## Band gap and mean nearest-neighbour distance of crystals that contain zinc

For 10 crystals that contain zinc, the band gap and mean nearest-neighbour distance were obtained from PBE+U calculations carried out in SIESTA 5.4.2, and the results are compiled below. The values of the mean atomic mass are derived from the composition alone and are not results of the calculations.

| crystal | structure | band gap (eV) | mean atomic mass (u) | mean nearest-neighbour distance (Å) |
|---|---|---|---|---|
| KZnF3 | cubic perovskite | 4.12 | 32.29 | 2.2246 |
| ZnO | rock salt | 0.91 | 40.69 | 2.1593 |
| ZnF2 | rutile | 3.92 | 34.46 | 2.0351 |
| ZrZnF6 | Fm-3m | 6.49 | 33.82 | 2.0228 |
| ZnGeO3 | R-3 | 1.95 | 37.20 | 1.9400 |
| TiZnO3 | R3c | 2.96 | 32.25 | 1.9354 |
| VZn2AsO7 | Cm | 2.76 | 33.51 | 1.7930 |
| CaZnSi2O6 | C2/c | 4.13 | 25.76 | 1.7537 |
| Ca2ZnCoSi4O12 | C2 | 3.03 | 25.44 | 1.7534 |
| ZnCO3 | R-3c | 3.74 | 25.08 | 1.4725 |

A broad positive correlation between mean atomic mass and mean nearest-neighbour distance is observed, with a higher mean atomic mass mostly going together with a larger mean nearest-neighbour distance. This tendency is not followed by ZnGeO3 and KZnF3. Although the mean atomic mass of ZnGeO3 is higher (37.20 u against 32.29 u), its mean nearest-neighbour distance of 1.9400 Å is smaller than the 2.2246 Å of KZnF3. Among the crystals listed, KZnF3 exhibits the largest mean nearest-neighbour distance, at 2.2246 Å, while ZnCO3 exhibits the smallest, at 1.4725 Å.